Crystals of space group P6_3/mmc that contain germanium: formation energy, density and mean nearest-neighbour distance

For 16 crystals of space group P6_3/mmc that contain germanium, the table gives the formation energy, density and mean nearest-neighbour distance as calculated with PET-OMat-S in UPET.

```
crystal  formation energy (eV/atom)  density (g/cm³)  mean nearest-neighbour distance (Å)
Ni2Ge                        -0.276             8.88                                 2.39
FeNiGe                       -0.146             8.53                                 2.41
Fe2Ge                        -0.035             8.35                                 2.42
RuGe                          0.262             7.65                                 2.43
CrNiGe                       -0.123             7.94                                 2.46
Cr3Ge                         0.041             7.72                                 2.47
PdGe                         -0.135             7.20                                 2.50
V3Ge                         -0.210             6.81                                 2.58
Pt2Ge                        -0.246            16.00                                 2.59
Li9Ge4                       -0.354             2.88                                 2.60
GdCrGe3                      -0.365             7.67                                 2.61
Pd2Ge                        -0.415            10.31                                 2.61
MnPtGe                       -0.305            11.61                                 2.62
LaCuGe                       -0.675             6.91                                 2.75
La2Ge                        -0.577             6.83                                 3.20
Ac3Ge                        -0.160             8.91                                 3.51
```

Crystals with a higher formation energy mostly have a smaller mean nearest-neighbour distance. Compare Cr3Ge and Ni2Ge. The formation energy of Cr3Ge is higher, 0.041 eV/atom against -0.276 eV/atom, but its mean nearest-neighbour distance is larger: 2.47 Å against 2.39 Å. No steady trend in the formation energy appears down the group: Ni2Ge -0.276 eV/atom, Pd2Ge -0.415 eV/atom, Pt2Ge -0.246 eV/atom.